We calculated the density of states near the Fermi level and work function of 12 films with (11-20) faces with r2SCAN as implemented in the unnamed plane-wave code, and the values are collected in the table. Before the properties were calculated, each structure had been relaxed at the PBEsol level.

| crystal | crystal structure | film | DOS within 0.2 eV of the Fermi level (states/eV per atom) | work function (eV) |
|---|---|---|---|---|
| ZrTi2NbN4(11-20) | R3m | 4.6 Å | 0.6 | 3.2 |
| TaSiC2(11-20) | R3m | 9.6 Å | 0.2 | 4.0 |
| GaAl3As4(11-20) | P-3m1 | 3.7 Å | 0.3 | 5.7 |
| TiTaCN(11-20) | R3m | 9.2 Å | 0.3 | 3.5 |
| ZnAl3C3(11-20) | R3m | 8.4 Å | 0.4 | 4.9 |
| Ni2SbAs(11-20) | P-6m2 | 7.5 Å | 0.5 | 4.9 |
| TaWMoP3(11-20) | P3m1 | 6.5 Å | 0.8 | 4.4 |
| FeCo2(11-20) | P-6m2 | 7.3 Å | 0.7 | 4.3 |
| HfNbCN(11-20) | R3m | 7.9 Å | 0.4 | 3.3 |
| Al3Cu4(11-20) | R-3m | 5.4 Å | 0.4 | 4.3 |
| FeCo3Ni3Pd2(11-20) | – | 8 Å, Fe at the surface | 0.9 | 4.0 |
| VMoN2(11-20) | P-6m2 | 4.2 Å | 0.6 | 3.9 |

Within this table, the work function could not be predicted from the density of states near the Fermi level. With 5.7 eV, GaAl3As4(11-20) showed the largest work function of all entries. At the other end, the work function of ZrTi2NbN4(11-20) was 3.2 eV.